For 9 films that contain gold, the density of states near the Fermi level, work function and net spin moment per atom were calculated in VASP with r2SCAN, and the table collects the results. Before these calculations, the crystal structures were relaxed with PBEsol.

| crystal | crystal structure | film | DOS within 0.2 eV of the Fermi level (states/eV per atom) | work function (eV) | net moment per atom (μB) |
|---|---|---|---|---|---|
| MnAu2(001) | I4/mmm | 8.7 Å | 0.4 | 4.709 | 1.515 |
| Ni2Au3(111) | – | 12 Å, Ni at the surface | 0.5 | 4.857 | 0.322 |
| Ni3Au2(0001) | – | 10 Å, Au at the surface | 0.9 | 4.894 | 0.424 |
| MnAu4(110) | I4/m | 4.6 Å | 0.3 | 4.965 | 0.904 |
| NdAu2Si2(100) | I4/mmm | 4.3 Å | 0.8 | 4.177 | 0.683 |
| Gd10Y5Au3Te12(001) | – | 9 Å, Gd at the surface | 0.5 | 2.924 | 2.503 |
| TiAu2(001) | I4/mmm | 4.2 Å | 0.8 | 4.829 | 0.526 |
| HfMnAu(001) | – | 12 Å, Mn at the surface | 0.5 | 3.630 | 1.592 |
| Ni2Au(0001) | – | 12 Å, Au at the surface | 1.2 | 4.971 | 0.429 |

For net spin moment per atom, the extremes were Gd10Y5Au3Te12(001) at 2.503 μB and Ni2Au3(111) at 0.322 μB. On the whole, the net spin moment per atom fell as the work function rose, though not in every case. MnAu4(110) and Ni2Au3(111) went against this. MnAu4(110) had the larger work function, 4.965 eV against 4.857 eV, but its net spin moment per atom, 0.904 μB, was larger than the 0.322 μB of Ni2Au3(111). Across the table, the 3 crystals that contain nickel had a mean net spin moment per atom of 0.392 μB, and the others one of 1.287 μB.